Crystals of space group R3m and their elastic constant C11, elastic constant C44 and shear modulus

Below are 15 crystals of space group R3m. Their elastic constant C11, elastic constant C44 and shear modulus were calculated with PET-OMat-S. The program was UPET.

| crystal | C11 (GPa) | C44 (GPa) | shear modulus (GPa) |
|---|---|---|---|
| Cd5Te2S3 | 63 | 12 | 14.51 |
| HgZnTe2 | 61 | 15 | 16.19 |
| MgCd4SeS4 | 75 | 15 | 17.14 |
| AlGaBi2 | 68 | 18 | 20.75 |
| SiGeSn3 | 84 | 24 | 27.21 |
| Al4Ga3Sb5As2 | 92 | 26 | 29.23 |
| SnPb4TeSe4 | 68 | 29 | 20.36 |
| Al3In2As3P2 | 114 | 31 | 34.53 |
| Si3Ge3PbC | 118 | 32 | 29.40 |
| Al5Ga3B2As10 | 128 | 38 | 42.48 |
| Si9Sn | 150 | 46 | 51.85 |
| Si7Ge2C | 152 | 53 | 54.59 |
| TaNbMoC2 | 459 | 105 | 123.65 |
| Si3GePbC5 | 350 | 105 | 126.54 |
| Si4Ge3SnC8 | 391 | 127 | 144.85 |

Crystals with a higher shear modulus mostly have a higher elastic constant C11 as well. The tendency does not hold for AlGaBi2 and MgCd4SeS4. The shear modulus of AlGaBi2 is 20.75 GPa, that of MgCd4SeS4 is 17.14 GPa. The elastic constant C11 of AlGaBi2 is 68 GPa, that of MgCd4SeS4 is 75 GPa, so it is lower for AlGaBi2. The mean elastic constant C11 is 294 GPa for the 5 crystals that contain carbon. It is 90 GPa for the others. No crystal in the table has an elastic constant C11 above that of TaNbMoC2, which is 459 GPa. No crystal has one below that of HgZnTe2, which is 61 GPa.